## Table of band gaps for crystals of space group C2/m that contain nitrogen

The table below lists the band gaps of 12 crystals of space group C2/m that contain nitrogen, which we calculate with rev-vdW-DF2 in CP2K. We relax the crystal structures with r2SCAN before these calculations. The mean atomic mass needs no calculation, since the formula fixes it.

| crystal | mean atomic mass (u) | band gap (eV) |
|---|---|---|
| ScAl5N6 | 22 | 2.600 |
| YGaN2 | 47 | 1.574 |
| YInN2 | 58 | 1.178 |
| YAlN2 | 36 | 1.040 |
| LaSc4InN6 | 43 | 0.815 |
| La2Sc8AlInN12 | 39 | 0.538 |
| YSc2AlN4 | 33 | 0.354 |
| LaSc4AlN6 | 36 | 0.323 |
| Sc3AlN4 | 27 | 0.313 |
| ScBN2 | 21 | 0.000 |
| TaNb3N4 | 64 | 0.000 |
| Zr3HfN4 | 64 | 0.000 |

The mean atomic mass does not follow the band gap in any clear way here. We see no steady trend of the band gap in the series YAlN2 1.040 eV, YGaN2 1.574 eV, YInN2 1.178 eV, although only one element moves down its group.